Calculations with PET-MAD-S 1.6 in UPET yield the maximum zone-centre phonon frequency without LO shift and mean nearest-neighbour distance for 12 crystals that contain gold. These values make up the table.

| crystal | structure | max. phonon at Γ, no LO shift (cm⁻¹) | mean nearest-neighbour distance (Å) |
|---|---|---|---|
| Cu2AuBi | F-43m | 97.41 | 2.86 |
| GaAgAu2 | F-43m | 119.36 | 2.82 |
| AgAu | P4/mmm | 146.95 | 2.92 |
| AuPd2 | Immm | 170.40 | 2.80 |
| AgAuCl2 | R-3m | 192.17 | 2.78 |
| CuAuSn2 | R-3 | 208.63 | 2.63 |
| AlCu2Au | F-43m | 253.31 | 2.61 |
| Cu2AuAsS4 | P-42m | 316.16 | 2.31 |
| CdAu2SiTe4 | I-42m | 326.78 | 2.64 |
| Au4PF | P-43m | 444.04 | 2.22 |
| AlAuN2 | R3m | 699.45 | 1.95 |
| VAuO3 | R-3 | 786.13 | 1.88 |

As a rule, a larger mean nearest-neighbour distance goes with a lower maximum zone-centre phonon frequency without LO shift, though the rule need not hold for every pair. CdAu2SiTe4 and AlCu2Au form an exception. The mean nearest-neighbour distance of CdAu2SiTe4 (2.64 Å) is larger than that of AlCu2Au (2.61 Å). Even so, the maximum zone-centre phonon frequency without LO shift of CdAu2SiTe4 (326.78 cm⁻¹) is higher than that of AlCu2Au (253.31 cm⁻¹). The 3 crystals that contain silver have a mean maximum zone-centre phonon frequency without LO shift of 152.83 cm⁻¹. The others average 366.92 cm⁻¹.